Below are 9 crystals of space group C2/c with their volume per atom, maximum atomic spin moment and band gap on the k-point mesh. The values come from calculations with PBE+U, run in VASP. A gap below 0.1 eV counts as zero. The mean atomic mass was not calculated with the other values. It is taken from the formula.

```
crystal	volume per atom (Å³)	mean atomic mass (u)	max. spin moment of an atom (μB)	gap on the k-point mesh (eV)
VAg2O3F	15.55	48	0.0	1.62
Li2V3WO8	11.34	34	1.9	1.49
LiVTl2F6	15.48	58	1.9	2.46
Li2CrO3	10.33	19	2.1	1.84
RbNi2F6	15.06	35	2.3	1.55
CdFeSi2O6	12.01	32	3.8	1.81
FeRhF5	13.79	36	3.8	0.87
LiMnMo2O8	11.29	32	3.9	0.71
FeRuO2F2	14.43	38	4.3	0.43
```

The maximum atomic spin moment and the band gap on the k-point mesh tend to run opposite. A larger maximum atomic spin moment usually comes with a smaller band gap on the k-point mesh. An exception is CdFeSi2O6. It has a larger maximum atomic spin moment than Li2V3WO8 (3.8 μB and 1.9 μB), yet a larger band gap on the k-point mesh (1.81 eV and 1.49 eV). Of these crystals, LiVTl2F6 has the largest band gap on the k-point mesh, at 2.46 eV. FeRuO2F2 has the smallest band gap on the k-point mesh, at 0.43 eV. The table can be split by whether the crystals contain vanadium. The 3 that do have a mean band gap on the k-point mesh of 1.86 eV. The others have a mean of 1.20 eV.